Below you'll find 11 crystals that contain tungsten with their transverse speed of sound and maximum zone-centre phonon frequency without LO shift. These are calculated values. The method was PET-MAD-S 1.6, run in UPET 0.3.1. The mean atomic mass is simply taken from the composition.

```json
[
  {"crystal": "WO3", "structure": "P6/mmm", "transverse speed of sound (km/s)": 4.16, "mean atomic mass (u)": 58, "max. phonon at Γ, no LO shift (cm⁻¹)": 954.6},
  {"crystal": "VWCN", "structure": "R3m", "transverse speed of sound (km/s)": 3.25, "mean atomic mass (u)": 65, "max. phonon at Γ, no LO shift (cm⁻¹)": 710.6},
  {"crystal": "ZrWC2", "structure": "Pmm2", "transverse speed of sound (km/s)": 3.62, "mean atomic mass (u)": 75, "max. phonon at Γ, no LO shift (cm⁻¹)": 641.2},
  {"crystal": "VW2MoSi8", "structure": "P2/m", "transverse speed of sound (km/s)": 4.64, "mean atomic mass (u)": 62, "max. phonon at Γ, no LO shift (cm⁻¹)": 443.6},
  {"crystal": "W2MoSi3Ge3", "structure": "I4mm", "transverse speed of sound (km/s)": 3.97, "mean atomic mass (u)": 85, "max. phonon at Γ, no LO shift (cm⁻¹)": 424.5},
  {"crystal": "TiWSi2", "structure": "Pmm2", "transverse speed of sound (km/s)": 2.91, "mean atomic mass (u)": 72, "max. phonon at Γ, no LO shift (cm⁻¹)": 420.6},
  {"crystal": "TiAlCuW", "structure": "F-43m", "transverse speed of sound (km/s)": 1.91, "mean atomic mass (u)": 81, "max. phonon at Γ, no LO shift (cm⁻¹)": 283.1},
  {"crystal": "WSe3", "structure": "ReO3 type", "transverse speed of sound (km/s)": 1.95, "mean atomic mass (u)": 105, "max. phonon at Γ, no LO shift (cm⁻¹)": 233.4},
  {"crystal": "IrWGe2", "structure": "Heusler", "transverse speed of sound (km/s)": 1.97, "mean atomic mass (u)": 130, "max. phonon at Γ, no LO shift (cm⁻¹)": 206.4},
  {"crystal": "NbW6", "structure": "Fmmm", "transverse speed of sound (km/s)": 2.51, "mean atomic mass (u)": 171, "max. phonon at Γ, no LO shift (cm⁻¹)": 197.6},
  {"crystal": "Ta2W2Mo", "structure": "Fmm2", "transverse speed of sound (km/s)": 2.25, "mean atomic mass (u)": 165, "max. phonon at Γ, no LO shift (cm⁻¹)": 197.0}
]
```

Crystals with a higher maximum zone-centre phonon frequency without LO shift mostly have a higher transverse speed of sound as well. It is a tendency, not a strict rule. Compare TiAlCuW with NbW6. TiAlCuW has the higher maximum zone-centre phonon frequency without LO shift of the two, 283.1 cm⁻¹ against 197.6 cm⁻¹. Its transverse speed of sound is still lower, 1.91 km/s against 2.51 km/s.